The table lists the volume per atom and density of 14 crystals of three elements, calculated with PBE in Quantum ESPRESSO. The mean atomic mass comes from the formula alone, not from the calculations.

| crystal | volume per atom (Å³) | mean atomic mass (u) | density (g/cm³) |
|---|---|---|---|
| GeSnPb2 (P3m1) | 36.6 | 151.4 | 6.9 |
| CsInI2 (P-3m1) | 51.7 | 125.4 | 4.0 |
| AlIn3Sb4 (P-43m) | 34.8 | 107.3 | 5.1 |
| Ta3AlC2 (P6_3/mmc) | 13.4 | 99.0 | 12.3 |
| Nb6InSn (Pm-3) | 18.9 | 98.9 | 8.7 |
| ZnHgS2 (P6_3mc) | 23.4 | 82.5 | 5.9 |
| Hf3TiN4 (R-3m) | 11.2 | 79.9 | 11.8 |
| SiGe2Sn (P3m1) | 25.8 | 73.0 | 4.7 |
| In8P3N5 (P3m1) | 19.4 | 67.6 | 5.8 |
| CaCuP (P6_3/mmc) | 18.6 | 44.9 | 4.0 |
| AlGa2P3 (P3m1) | 20.9 | 43.2 | 3.4 |
| MoTeO6 (P4/mmm) | 14.0 | 39.9 | 4.7 |
| YScO3 (cubic perovskite) | 12.9 | 36.4 | 4.7 |
| LiAlO2 (R3m) | 9.1 | 16.5 | 3.0 |

A higher mean atomic mass generally goes with a larger volume per atom. Compare Ta3AlC2 with AlGa2P3: the mean atomic mass is 99.0 u and 43.2 u, so Ta3AlC2 has the higher mean atomic mass. The volume per atom of Ta3AlC2 (13.4 Å³) is nevertheless smaller than that of AlGa2P3 (20.9 Å³).

PBE usually gives volumes slightly larger than measured ones, and so densities slightly too low.